For 11 crystals of four elements, the effective electron mass and minimum direct gap were calculated with PBEsol+D3(BJ) in SIESTA 5.4.2. The results are listed in the table below. The structures used here come from an earlier relaxation with PBEsol. The mean atomic masses are determined by the formulas, not by the calculations.

| crystal | mean atomic mass (u) | electron mass (mₑ) | minimum direct gap (eV) |
|---|---|---|---|
| Al3GaInAs5 (Imm2) | 64.01 | 0.079 | 1.02 |
| Al2GaP2N (I-4m2) | 33.27 | 0.117 | 0.34 |
| Zn2GeSnO6 (R3) | 41.81 | 0.204 | 1.42 |
| AlGaIn2O6 (R3) | 42.23 | 0.226 | 2.13 |
| Al2GaInO6 (Cm) | 33.45 | 0.285 | 2.17 |
| GaBSbP (P3m1) | 58.32 | 0.318 | 0.97 |
| Al2GaSbP2 (I-4m2) | 51.23 | 0.332 | 1.00 |
| Mg2Al3InO8 (Cm) | 26.60 | 0.338 | 3.07 |
| BaLaBiI8 (C2) | 136.40 | 0.469 | 1.19 |
| Mg4ZnSnO6 (P2/m) | 31.44 | 0.553 | 1.41 |
| BaLaBiH8 (C2) | 44.84 | 0.578 | 1.35 |

In this set of crystals, effective electron mass and minimum direct gap appear to be unrelated. Of the crystals in the table, 6 contain gallium. Their mean effective electron mass is 0.226 mₑ, against 0.428 mₑ for the remaining crystals.